Bulk modulus, shear modulus and transverse speed of sound, computed for crystals of space group Pm

This table contains 13 crystals of space group Pm with their bulk modulus, shear modulus and transverse speed of sound, calculated with PET-OMAD-S in UPET 0.3.1.

| crystal | bulk modulus (GPa) | shear modulus (GPa) | transverse speed of sound (km/s) |
|---|---|---|---|
| Ba4I7Cl | 21 | 8 | 1.199 |
| Cd10Te8SeS | 42 | 14 | 1.577 |
| Cd2Pb6Se5S3 | 55 | 21 | 1.632 |
| TaNbTe5 | 53 | 20 | 1.792 |
| GaInSeS | 30 | 20 | 1.929 |
| KLaAl2As2 | 24 | 13 | 1.946 |
| AlIn7Sb3As2P3 | 53 | 24 | 2.157 |
| Al3SbAs3P | 53 | 27 | 2.554 |
| HfTa3Si4 | 176 | 90 | 2.826 |
| ZrTa3Si4 | 174 | 91 | 3.028 |
| Ti3TaSi3Ge | 152 | 94 | 3.744 |
| ZrHf3Ti2N6 | 245 | 146 | 3.759 |
| AlGaInB5N8 | 232 | 107 | 4.732 |

Bulk modulus: maximum 245 GPa for ZrHf3Ti2N6, minimum 21 GPa for Ba4I7Cl. The data show a general tendency for shear modulus to increase as bulk modulus increases. Cd2Pb6Se5S3 and Al3SbAs3P do not follow this tendency. The bulk modulus of Cd2Pb6Se5S3 is higher (55 GPa vs. 53 GPa), yet its shear modulus is lower than that of Al3SbAs3P (21 GPa vs. 27 GPa).